This table covers 13 films that contain arsenic. The columns give electron affinity, minimum direct gap and ionisation energy, calculated with SCAN using VASP. The crystal structures were relaxed beforehand with PBE.

| crystal | crystal structure | film | electron affinity (eV) | minimum direct gap (eV) | ionisation energy (eV) |
|---|---|---|---|---|---|
| Ga5Sb2As3(010) | Cm | 6.3 Å | 4.645 | 0.7 | 5.00 |
| AlInSbAs(11-20) | R3m | 6.6 Å | 4.647 | 0.7 | 5.14 |
| Ga2In3Sb2As3(11-20) | R3m | 6.6 Å | 4.454 | 0.8 | 4.99 |
| LiBeAs(100) | P4/nmm | 5.6 Å | 3.709 | 1.0 | 4.45 |
| AlGa2As2P(010) | Imm2 | 6.0 Å | 4.891 | 1.0 | 5.39 |
| InAs(110) | zinc blende | 6.6 Å | 4.382 | 1.0 | 5.10 |
| ZnAs(100) | Pbca | 8.6 Å | 4.265 | 1.1 | 5.26 |
| Al2BAs3(11-20) | P3m1 | 7.7 Å | 4.324 | 1.2 | 5.42 |
| AlGaInAs3(11-20) | P3m1 | 10.4 Å | 4.125 | 1.2 | 5.24 |
| BeSnAs2(11-20) | R3m | 4.0 Å | 4.470 | 1.3 | 5.38 |
| Al2Ga3As3P2(11-20) | R3m | 8.0 Å | 4.088 | 1.8 | 5.46 |
| GaInAsP(11-20) | R3m | 4.1 Å | 3.619 | 2.1 | 5.54 |
| Al2In3As4P(11-20) | R3m | 4.2 Å | 3.595 | 2.1 | 5.59 |

On the whole, the ionisation energy follows the minimum direct gap upward. The tendency does not hold for LiBeAs(100) and AlInSbAs(11-20). LiBeAs(100) has a larger minimum direct gap (1.0 eV vs. 0.7 eV). Its ionisation energy is nonetheless lower (4.45 eV vs. 5.14 eV). The ionisation energy ranges from 4.45 eV for LiBeAs(100) to 5.59 eV for Al2In3As4P(11-20).